Computed values of formation energies for crystals of space group C2/m

I used GPAW with PBE to calculate the formation energies of 7 crystals of space group C2/m. The table collects the results. I did not calculate the mean atomic mass. It follows directly from the formula of each crystal.

| crystal | formation energy (eV/atom) | mean atomic mass (u) |
|---|---|---|
| Sb4Te5Se | -0.15 | 120.40 |
| Sb4Te3Se3 | -0.18 | 110.68 |
| TiNb2N3 | -1.25 | 45.95 |
| HfTiN2 | -1.67 | 63.59 |
| Sn5SeS4 | -0.41 | 80.08 |
| Ta2NbSi6 | -0.42 | 69.26 |
| SnPbTeS | -0.39 | 121.39 |

No crystal here has a formation energy above that of Sb4Te5Se (-0.15 eV/atom) or below that of HfTiN2 (-1.67 eV/atom). Crystals with a higher formation energy mostly have a higher mean atomic mass as well.

The tendency does not hold for Sb4Te5Se and SnPbTeS. The formation energy of Sb4Te5Se is higher (-0.15 eV/atom against -0.39 eV/atom), but its mean atomic mass (120.40 u) is lower than that of SnPbTeS (121.39 u). Separating out the 3 crystals that contain tellurium gives a mean formation energy of -0.24 eV/atom for them and -0.94 eV/atom for the rest.